For this report I calculated the maximum atomic spin moment, distance to the site's neighbours, gap between filled and empty levels and substitution energy of 7 point defects in crystals that contain phosphorus with r2SCAN+rVV10, using the unnamed plane-wave code, and the results are collected in the table.

```
crystal   crystal structure                      defect  max. spin moment of an atom (μB)  mean distance to neighbours (Å)  gap between filled and empty levels (eV)  substitution energy (eV)
BaLiP                 P-62m  Ge-doped, cell of 27 atoms                              0.25                            3.051                                     0.000                      2.08
RuP2                   Pnnm  Co-doped, cell of 24 atoms                              0.78                            2.300                                     0.263                      0.83
GaP             zinc blende   V-doped, cell of 54 atoms                              1.74                            2.363                                     1.116                      0.69
ZnSnP2                I-42d   W-doped, cell of 32 atoms                              1.04                            2.362                                     0.383                      1.82
BP                      R3m   O-doped, cell of 50 atoms                              0.03                            1.562                                     0.000                     -0.03
CdGeP2                I-42d  Ni-doped, cell of 32 atoms                              0.83                            2.194                                     0.000                      1.32
Cu2AgPS4              I-42m  Mn-doped, cell of 32 atoms                              3.72                            2.329                                     0.271                      0.02
```

Crystals with a larger gap between filled and empty levels mostly have a larger maximum atomic spin moment as well, though this is a tendency and not a strict rule. For Co-doped RuP2 and Ni-doped CdGeP2, the relation is reversed. The gap between filled and empty levels of Co-doped RuP2 is larger (0.263 eV against 0.000 eV), but its maximum atomic spin moment is smaller (0.78 μB against 0.83 μB).

Here the defects carry no charge, and their energies assume that atoms are exchanged with the pure elements.